Here we give the density of states near the Fermi level and Fermi velocity of 8 crystals of two elements. The values come from PW91 calculations in FLEUR. We did not relax the structures again. They had been relaxed with PBE before. The calculations do not give the mean atomic mass. We obtain it from the formula.

```
crystal  structure  DOS within 0.2 eV of the Fermi level (states/eV per atom)  mean atomic mass (u)  mean Fermi velocity (×10⁵ m/s)
TaW2          Fmmm                                                      0.456                182.88                           7.575
FePt2        P-3m1                                                      0.793                148.67                           4.924
Pd2Pt       I4/mmm                                                      2.083                135.97                           2.872
WMo3          Cmmm                                                      0.586                117.92                           7.402
BaZn     CsCl type                                                      0.790                101.36                           5.949
RuMo       WC type                                                      0.927                 98.51                           4.960
NbAs     rock salt                                                      0.933                 83.91                           5.163
Fe2Co         Fmmm                                                      0.678                 56.87                           3.854
```

TaW2 has the highest Fermi velocity in the table, 7.575 ×10⁵ m/s. Pd2Pt has the lowest, 2.872 ×10⁵ m/s. As a rule, the Fermi velocity is lower where the density of states near the Fermi level is higher. The rule does not always hold. Among the departures from this tendency is NbAs. Its density of states near the Fermi level of 0.933 states/eV per atom exceeds the 0.678 states/eV per atom of Fe2Co, whereas its Fermi velocity (5.163 ×10⁵ m/s) is higher than the 3.854 ×10⁵ m/s found for Fe2Co.